### Distance to the site's neighbours, density of states near the Fermi level, change in volume per atom and maximum atomic spin moment across point defects in crystals that contain copper

The table we put together listed the distance to the site's neighbours, density of states near the Fermi level, change in volume per atom and maximum atomic spin moment of 8 point defects in crystals that contain copper, all calculated with PBEsol in the unnamed plane-wave code.

```
crystal      crystal structure                      defect  mean distance to neighbours (Å)  DOS within 0.4 eV of the Fermi level (states/eV per atom)  change in volume (%)  max. spin moment of an atom (μB)
Mn6AlCuC2               P4/mmm  Ti-doped, cell of 40 atoms                           2.0190                                                      0.858                 0.790                             2.381
Al2CuO4                 spinel  Ag-doped, cell of 28 atoms                           2.0880                                                      0.497                 2.757                             0.684
Co7Cu3                    Amm2                    14.3% Ni                           2.4779                                                      0.933                 0.023                             1.652
Co9Cu5                    P3m1                     3.7% Fe                           2.4981                                                      0.878                 0.086                             2.491
MnCuSb                   I-4m2  Cd-doped, cell of 24 atoms                           2.6019                                                      0.419                -0.752                             3.761
NiCu3Pt                    R3m                    4.76% Mn                           2.6074                                                      0.789                 0.450                             3.510
Ni2CuAu3Sn2               Amm2  Co-doped, cell of 32 atoms                           2.6389                                                      0.568                -0.494                             1.230
CoCuSn4                 P4/mmm  Mn-doped, cell of 24 atoms                           2.7066                                                      0.504                -0.374                             2.558
```

The largest change in volume per atom in the table belonged to Ag-doped Al2CuO4 (2.757 %), and the smallest change in volume per atom belonged to Cd-doped MnCuSb (-0.752 %). When we lined up change in volume per atom against distance to the site's neighbours, the crystals with a larger change in volume per atom mostly had a smaller distance to the site's neighbours, though not in every case. Take NiCu3Pt with 4.76% Mn and Co7Cu3 with 14.3% Ni. NiCu3Pt with 4.76% Mn had a larger change in volume per atom (0.450 % vs. 0.023 %) but a larger distance to the site's neighbours (2.6074 Å vs. 2.4779 Å), which went against the trend.